The table lists the band gaps of 10 crystals that contain gallium, calculated with PBE in SIESTA. Structural relaxation was done separately, with PBEsol. No calculation is needed for the mean atomic mass, which follows from the formula.

\begin{tabular}{lrr}
\hline
crystal & band gap (eV) & mean atomic mass (u) \\
\hline
MgGaInO4 (R3m) & 2.1 & 39.0 \\
GaAl3As4 (Amm2) & 1.3 & 56.3 \\
Sr3GaN3 (P6\_3/m) & 0.7 & 53.5 \\
YGa2In3N6 (P3m1) & 0.6 & 54.7 \\
GaInN2 (R3m) & 0.3 & 53.1 \\
AlGa2InSb2As2 (Pm) & 0.3 & 84.3 \\
AlGaIr2 (P4/mmm) & 0.0 & 120.3 \\
GaPt3 (Cu3Au type) & 0.0 & 163.7 \\
Ga2SbN (R3m) & 0.0 & 68.8 \\
Zr3Ga2 (P4/mbm) & 0.0 & 82.6 \\
\hline
\end{tabular}

In most cases, the crystal with the higher mean atomic mass has the smaller band gap. An exception: the mean atomic mass of GaAl3As4 is higher than that of GaInN2 (56.3 u against 53.1 u), but its band gap is larger (1.3 eV against 0.3 eV). It remains open from these calculations whether all of these crystals can be made. Some of them are known only on paper.